**Crystals of space group P6/mmm: volume per atom and density**

Let's look at 15 crystals of space group P6/mmm. We use VASP with PBE to calculate their volume per atom and density, and the table sums them up. We don't compute the mean atomic mass. It follows directly from the chemical formula.

| crystal | volume per atom (Å³) | mean atomic mass (u) | density (g/cm³) |
|---|---|---|---|
| HfSi3B2 | 11.7 | 47.4 | 6.73 |
| TaAl5B | 17.0 | 46.7 | 4.57 |
| Nb2SiB2 | 14.5 | 47.1 | 5.38 |
| Na3Ti2O | 37.0 | 30.1 | 1.35 |
| Ga5B | 19.4 | 59.9 | 5.13 |
| MgCd3Se3 | 47.9 | 85.5 | 2.97 |
| ScSi2O3 | 11.8 | 24.9 | 3.50 |
| Al3N | 17.8 | 23.7 | 2.21 |
| Si3As2 | 23.9 | 46.8 | 3.25 |
| Mo2Ge | 16.0 | 88.2 | 9.15 |
| Hg2SbI | 39.6 | 162.5 | 6.81 |
| Ag3Cl2 | 37.0 | 78.9 | 3.54 |
| YZr2O2 | 17.9 | 60.7 | 5.64 |
| AlH7 | 11.1 | 4.3 | 0.64 |
| RbV2 | 29.0 | 62.5 | 3.58 |

If we compare any two crystals, the one with the higher density most often has the higher mean atomic mass as well. Not every pair follows it. Nb2SiB2 has a density of 5.38 g/cm³ and MgCd3Se3 one of 2.97 g/cm³, but the mean atomic mass of Nb2SiB2 is 47.1 u, which is lower than the 85.5 u of MgCd3Se3. MgCd3Se3 loses on density to Nb2SiB2 despite its heavier atoms, because they are spread out more (47.9 Å³ per atom against 14.5 Å³). Density is mean atomic mass divided by volume per atom, and here the volume wins. Mo2Ge has the highest density in the table, 9.15 g/cm³, and AlH7 has the lowest, 0.64 g/cm³.